**Table of distance to the site's neighbours and change in volume per atom for point defects in crystals that contain titanium**

This table gives the distance to the site's neighbours and change in volume per atom of 11 point defects in crystals that contain titanium. The values are results of calculations with PET-OMAD-S in UPET.

| crystal | crystal structure | defect | mean distance to neighbours (Å) | change in volume (%) |
|---|---|---|---|---|
| Ti4Si5Ge3 | C2 | 6.67% Sb | 2.7811 | 2.012 |
| Hf3TiC2N2 | R3m | 16.7% Zr | 2.2821 | 0.447 |
| LaTi3Si4 | Pm | 25% Sb | 2.8704 | 6.345 |
| Ti3Au | Pm-3n | 16.7% Hf | 2.9757 | 4.208 |
| HfTiSi4 | Amm2 | 5% Al | 2.6640 | 0.512 |
| BaTiO3 | R3m | 11.1% Si | 1.9919 | 0.652 |
| Ti2AlGa | Pmmm | 12.5% Ta, +1% biaxial strain in the (001) plane | 2.8264 | 0.432 |
| TiMo3CN3 | P3m1 | 8.33% W | 2.0949 | 0.242 |
| TiSn3O8 | Immm | 16.7% Al | 1.9643 | -2.574 |
| Hf2TiIrSi4 | Pm | 12.5% Zr | 2.6537 | 0.375 |
| ZrTi2PtSi4 | Pm | Al-doped, cell of 32 atoms | 2.6728 | 0.590 |

A trend is visible. Crystals with a larger change in volume per atom mostly show a larger distance to the site's neighbours. Compare BaTiO3 with 11.1% Si and Ti2AlGa with 12.5% Ta. The change in volume per atom of BaTiO3 with 11.1% Si is larger, at 0.652 % against 0.432 %. Yet its distance to the site's neighbours is smaller: 1.9919 Å against 2.8264 Å. On average, the distance to the site's neighbours is 2.7284 Å for the 5 crystals that contain silicon, and 2.3559 Å for the rest. At the top of the range lies Ti3Au with 16.7% Hf, with a distance to the site's neighbours of 2.9757 Å. At the bottom lies TiSn3O8 with 16.7% Al, with 1.9643 Å.